### Computed values of maximum atomic spin moment and distance to the site's neighbours for point defects in crystals that contain tungsten

For this report, the maximum atomic spin moment and distance to the site's neighbours of 7 point defects in crystals that contain tungsten were calculated with PBEsol using the unnamed code, and the results are collected in the following table.

| crystal | crystal structure | defect | max. spin moment of an atom (μB) | mean distance to neighbours (Å) |
|---|---|---|---|---|
| WTeSe | – | Bi-doped, sheet, cell of 36 atoms | 0.16 | 2.90 |
| CrW2MoN4 | Cm | C-doped, cell of 24 atoms | 0.66 | 2.10 |
| V3Al2WC2 | P3m1 | Mn-doped, cell of 32 atoms | 0.64 | 1.96 |
| WSi2 | I4/mmm | 25% Cr | 1.74 | 2.62 |
| WN | WC type | Cr-doped, cell of 36 atoms | 1.77 | 2.19 |
| WO3 | P4/ncc | Sc-doped, cell of 32 atoms | 0.75 | 2.02 |
| GaCuW2O8 | P2 | N-doped, cell of 24 atoms | 0.38 | 1.91 |

There is no clear link between the distance to the site's neighbours and the maximum atomic spin moment in the data collected here.